Results for crystals of space group Imm2 that contain silicon: volume per atom and bulk modulus

Calculated values of volume per atom and bulk modulus follow for 7 crystals of space group Imm2 that contain silicon. Method: PET-OMat-S. Program: UPET.

\begin{tabular}{lrr}
\hline
crystal & volume per atom (Å³) & bulk modulus (GPa) \\
\hline
Hf2SiPbO8 & 11.93 & 187 \\
Co2Ni2PdSi10 & 13.58 & 147 \\
CoNiRuSi6 & 13.82 & 163 \\
CoPdRuSi6 & 14.50 & 144 \\
CoPtRuSi6 & 14.54 & 149 \\
Si9Sn & 21.66 & 79 \\
SrEuSi2Ge2 & 23.45 & 51 \\
\hline
\end{tabular}

Of the crystals listed, Hf2SiPbO8 has the highest bulk modulus (187 GPa). The lowest belongs to SrEuSi2Ge2 (51 GPa). As a rule, though with exceptions, a crystal with a larger volume per atom here has a lower bulk modulus. CoNiRuSi6 goes against this. Its volume per atom is larger than that of Co2Ni2PdSi10 (13.82 Å³ against 13.58 Å³), yet its bulk modulus is higher (163 GPa against 147 GPa). Mean bulk modulus: 151 GPa for the 4 crystals that contain cobalt, 106 GPa for the rest.